# Calculated density of states near the Fermi level, degree of spin polarisation near the Fermi level and maximum atomic spin moment of crystals that contain chromium

We calculated the density of states near the Fermi level, degree of spin polarisation near the Fermi level and maximum atomic spin moment of 17 crystals that contain chromium with PBEsol, using Quantum ESPRESSO 7.5, and the results are listed below. We list the mean atomic mass for reference. It is obtained from the formula alone.

```
crystal           DOS within 0.2 eV of the Fermi level (states/eV per atom)  mean atomic mass (u)  degree of spin polarisation (%)  max. spin moment of an atom (μB)
CrGaP (P-62m)                                                          0.79                    51                              3.5                               0.4
Zr3CrN4 (Pm-3m)                                                        0.34                    48                              9.0                               2.7
Nb2CrCN2 (Immm)                                                        0.49                    46                              9.1                               1.8
MnCr3Si4 (R3)                                                          0.92                    40                              9.2                               1.0
NbCr2N3 (Immm)                                                         0.34                    40                             12.6                               2.0
CrHg6 (Fm-3m)                                                          0.54                   179                             18.3                               3.8
Cr3Se4 (C2/m)                                                          0.40                    67                             23.2                               3.0
CrTlTe2 (P4/mmm)                                                       0.47                   128                             24.8                               4.2
HfCrSb2 (P-3m1)                                                        0.62                   119                             27.6                               2.7
CrFeAsP (P3m1)                                                         0.63                    53                             28.7                               2.0
Cr2SbTe (P-6m2)                                                        0.58                    88                             29.1                               2.9
TaCrC2 (R-3m)                                                          0.55                    64                             32.6                               1.5
Mn8Cr (I4/mmm)                                                         1.77                    55                             33.1                               1.0
CrWN2 (R-3m)                                                           0.54                    66                             33.4                               2.2
Cr3CN2 (Immm)                                                          0.79                    33                             36.4                               1.3
CrFeAs2 (P-3m1)                                                        0.62                    64                             37.1                               2.2
ZrCrCN (P3m1)                                                          0.77                    42                             62.0                               1.4
```

If you compare pairs of crystals, the one with the larger maximum atomic spin moment mostly has the lower density of states near the Fermi level. An example that breaks the pattern: HfCrSb2 (maximum atomic spin moment 2.7 μB, density of states near the Fermi level 0.62 states/eV per atom) and Nb2CrCN2 (maximum atomic spin moment 1.8 μB, density of states near the Fermi level 0.49 states/eV per atom). Although the maximum atomic spin moment of HfCrSb2 is larger, its density of states near the Fermi level is higher. We see the same kind of exception with Cr2SbTe and NbCr2N3. With 2.9 μB, Cr2SbTe has a larger maximum atomic spin moment than NbCr2N3 at 2.0 μB, but Cr2SbTe has a density of states near the Fermi level of 0.58 states/eV per atom, which is higher than the 0.34 states/eV per atom found for NbCr2N3.